# Survey of crystals of space group R-3 with respect to shear modulus and longitudinal speed of sound

The following table contains 10 crystals of space group R-3. For each, the shear modulus and longitudinal speed of sound were computed with MACE-MPA-0 in MACE 0.3.16.

| crystal | shear modulus (GPa) | longitudinal speed of sound (km/s) |
|---|---|---|
| ScAlBi2O6 | 65.22 | 4.946 |
| ScInBi2O6 | 50.93 | 4.610 |
| La2FeBiO6 | 33.83 | 4.406 |
| Mg3FeS8 | 41.61 | 6.441 |
| Ge | 31.34 | 4.389 |
| TaAg2SbO6 | 72.15 | 5.587 |
| Cd2SiGeO6 | 97.93 | 6.936 |
| ScIn3O6 | 64.94 | 6.264 |
| Li2TaSbO6 | 95.68 | 6.481 |
| ScGaBi2O6 | 56.19 | 4.679 |

A higher shear modulus mostly goes together with a higher longitudinal speed of sound in this table. One departure from the trend concerns ScAlBi2O6 and Mg3FeS8. With a shear modulus of 65.22 GPa, ScAlBi2O6 lies above Mg3FeS8 at 41.61 GPa, but its longitudinal speed of sound, 4.946 km/s, is lower than that of Mg3FeS8, 6.441 km/s. Although the shear modulus is almost identical for ScAlBi2O6 (65.22 GPa) and ScIn3O6 (64.94 GPa), the longitudinal speed of sound is 4.946 km/s for the former and 6.264 km/s for the latter.